### Crystals of space group Pm-3m and their Poisson's ratio, longitudinal speed of sound and Debye temperature

The table lists the Poisson's ratio, longitudinal speed of sound and Debye temperature of 10 crystals of space group Pm-3m. All values were calculated with PBEsol in VASP.

```
crystal   Poisson's ratio  longitudinal speed of sound (km/s)  elastic Debye temperature (K)
La3ScP4            0.2531                                5.39                         351.28
Fe3SnC             0.2540                                7.16                         613.67
Sc3GaPb            0.2391                                4.46                         295.08
RbK3H4             0.2028                                3.89                         274.42
Sc3TlC             0.1752                                5.90                         461.03
GePb3Se4           0.2665                                3.62                         226.04
Hf3NbC4            0.1981                                6.81                         601.84
Ca3MgSe4           0.2313                                5.08                         342.14
Mn3InC             0.2610                                6.65                         554.53
Mg8SiGe3           0.1852                                6.26                         460.27
```

The longitudinal speed of sound ranges from 3.62 km/s for GePb3Se4 to 7.16 km/s for Fe3SnC. The Debye temperature and the longitudinal speed of sound tend to rise together. There may be exceptions. An exception is Sc3TlC. Its Debye temperature of 461.03 K is higher than the 460.27 K of Mg8SiGe3. Its longitudinal speed of sound of 5.90 km/s is lower than the 6.26 km/s of Mg8SiGe3. Group the crystals by whether they contain carbon. There are 4 that do, with a mean longitudinal speed of sound of 6.63 km/s. The others have a mean longitudinal speed of sound of 4.78 km/s.